# Maximum zone-centre phonon frequency without LO shift and effective hole mass of crystals of three elements

The calculations cover 9 crystals of three elements. They were run with r2SCAN in the unnamed plane-wave code. The table collects the resulting maximum zone-centre phonon frequency without LO shift and effective hole mass.

```json
[
  {"crystal": "In3BN4 (P3m1)", "max. phonon at Γ, no LO shift (cm⁻¹)": 1179, "hole mass (mₑ)": 0.172},
  {"crystal": "MgSiAs2 (I-42d)", "max. phonon at Γ, no LO shift (cm⁻¹)": 392, "hole mass (mₑ)": 0.260},
  {"crystal": "Pb6TeSe5 (P-6m2)", "max. phonon at Γ, no LO shift (cm⁻¹)": 149, "hole mass (mₑ)": 0.324},
  {"crystal": "MgZn3Se4 (P3m1)", "max. phonon at Γ, no LO shift (cm⁻¹)": 321, "hole mass (mₑ)": 0.377},
  {"crystal": "Al4P3N (R3m)", "max. phonon at Γ, no LO shift (cm⁻¹)": 700, "hole mass (mₑ)": 0.407},
  {"crystal": "AgBiO2 (C2/c)", "max. phonon at Γ, no LO shift (cm⁻¹)": 418, "hole mass (mₑ)": 0.439},
  {"crystal": "BaBe3O4 (P-62c)", "max. phonon at Γ, no LO shift (cm⁻¹)": 959, "hole mass (mₑ)": 1.633},
  {"crystal": "Cs2TeCl6 (Fm-3m)", "max. phonon at Γ, no LO shift (cm⁻¹)": 280, "hole mass (mₑ)": 2.301},
  {"crystal": "Cr2CdS4 (spinel)", "max. phonon at Γ, no LO shift (cm⁻¹)": 387, "hole mass (mₑ)": 4.415}
]
```

Of all crystals in the table, In3BN4 has the highest maximum zone-centre phonon frequency without LO shift, at 1179 cm⁻¹. The lowest maximum zone-centre phonon frequency without LO shift belongs to Pb6TeSe5, at 149 cm⁻¹. For these crystals, the effective hole mass and the maximum zone-centre phonon frequency without LO shift appear unrelated.